**Calculated band gaps for crystals that contain phosphorus**

For 10 crystals that contain phosphorus, we calculated the band gaps with PBEsol0 in VASP 6.6.1, and the results are collected below. Structures were not relaxed in these runs but taken from a prior relaxation with r2SCAN. The mean atomic mass is not a calculated result. It follows directly from the chemical formula.

```
crystal               band gap (eV)  mean atomic mass (u)
CsP2H5O8 (P-1)                 8.30                 20.49
Al3AsP2 (Imm2)                 2.74                 36.30
Sc3Al3Ga2P8 (Cmm2)             2.28                 37.69
TaPO5 (C2/c)                   5.89                 41.70
AlGa3InP5 (R3m)                2.53                 50.58
Ga3AsP2 (Imm2)                 2.69                 57.67
AlIn4P5 (R3m)                  2.25                 64.11
Al3Ga3Sb2As3P (P31m)           2.28                 65.78
Ga3In3As5P (Pmm2)              1.51                 79.93
In3AsP2 (Imm2)                 1.52                 80.22
```

The band gap ranges from 1.51 eV for Ga3In3As5P up to 8.30 eV for CsP2H5O8. Crystals with a larger band gap mostly show a lower mean atomic mass, with some exceptions.

One exception is Ga3AsP2 against Sc3Al3Ga2P8: Ga3AsP2 has the larger band gap (2.69 eV against 2.28 eV), yet its mean atomic mass is higher, at 57.67 u compared with 37.69 u. Sc3Al3Ga2P8 and AlIn4P5 have almost the same band gap (2.28 eV and 2.25 eV), but their mean atomic mass differs clearly: 37.69 u against 64.11 u. Of the crystals in the table, 5 contain arsenic. Their mean band gap is 2.15 eV, while that of the others is 4.25 eV.